This table contains 12 point defects in crystals that contain sulfur and their maximum shift of a host atom, defect formation energy, maximum gap near the Fermi level and outward shift of the neighbours, each calculated with r2SCAN in VASP.

```
crystal	crystal structure	defect	max. shift of a host atom (Å)	defect formation energy (eV)	max. gap near the Fermi level (eV)	mean outward shift of neighbours (Å)
MgS	rock salt	Mg vacancy, cell of 31 atoms	0.067	6.022	3.373	0.067
Zn2CdS3	P3m1	Zn vacancy (site 1 of 2), cell of 23 atoms	0.200	4.500	2.112	-0.025
Zn3Cd3SeS5	Cm	Zn-on-Cd antisite (next to 4 S), cell of 24 atoms	0.171	-0.402	1.551	-0.147
Rb4TeS	R-3m	S vacancy, cell of 23 atoms	0.210	4.149	1.498	0.166
Y2ZnS4	spinel	S vacancy, cell of 27 atoms	1.189	4.314	1.168	-1.111
ZnCd5Se4S2	P3m1	Se-on-S antisite (site 2 of 2), cell of 36 atoms	0.089	0.104	1.154	0.085
Sn4Se3S5	R3m	Se-on-S antisite (site 1 of 3), cell of 24 atoms	0.029	0.138	0.909	0.011
MgGeCS	Pmm2	S vacancy, cell of 31 atoms	0.224	2.924	0.902	-0.056
Cu3TeS3Cl	R3m	Cl vacancy, cell of 31 atoms	0.297	2.527	0.712	0.284
SnSeS	Imma	Se-on-S antisite, cell of 24 atoms	0.028	0.137	0.703	0.020
W2MoS6	–	Mo vacancy, sheet, cell of 35 atoms	0.089	7.003	0.607	0.073
SnS2	Fd-3m	Sn-on-S antisite, cell of 24 atoms	0.546	1.253	0.339	0.017
```

The maximum shift of a host atom and the defect formation energy show no clear relation in this table. The mean defect formation energy is -0.006 eV among the 4 crystals that contain selenium and 4.087 eV among the others.

The defects considered are neutral. Their energies are given relative to the pure elements as the source and sink of atoms.